# Volume per atom and transverse speed of sound of crystals of two elements

Values of volume per atom and transverse speed of sound for 9 crystals of two elements are given below. They were calculated with VASP 6.6.1 at the r2SCAN+rVV10 level. Unlike the other columns, the mean atomic mass follows directly from the formula.

| crystal | structure | volume per atom (Å³) | transverse speed of sound (km/s) | mean atomic mass (u) |
|---|---|---|---|---|
| Tl2Te5 | I4/m | 35.1 | 1.4 | 149.54 |
| CdTe | wurtzite | 34.7 | 1.5 | 120.00 |
| Mg2Sn | antifluorite | 25.6 | 3.1 | 55.77 |
| Ag3Pd | P-6m2 | 16.4 | 1.9 | 107.51 |
| ScN | zinc blende | 14.5 | 3.7 | 29.48 |
| CdO | rock salt | 13.0 | 2.6 | 64.20 |
| CdF2 | fluorite | 13.0 | 2.4 | 50.14 |
| NbO | Pm-3m | 12.4 | 4.7 | 54.45 |
| TiO | Pm-3m | 11.1 | 2.7 | 31.93 |

NbO and Tl2Te5 mark the two ends of the transverse speed of sound range. The value is 4.7 km/s for NbO and 1.4 km/s for Tl2Te5. In most cases, the crystal with the higher mean atomic mass has the lower transverse speed of sound. An exception: Mg2Sn has a higher mean atomic mass than CdF2 (55.77 u against 50.14 u), yet its transverse speed of sound of 3.1 km/s is higher than the 2.4 km/s of CdF2. The mean transverse speed of sound is 3.3 km/s for crystals that contain oxygen, of which there are 3. For the rest it is 2.3 km/s.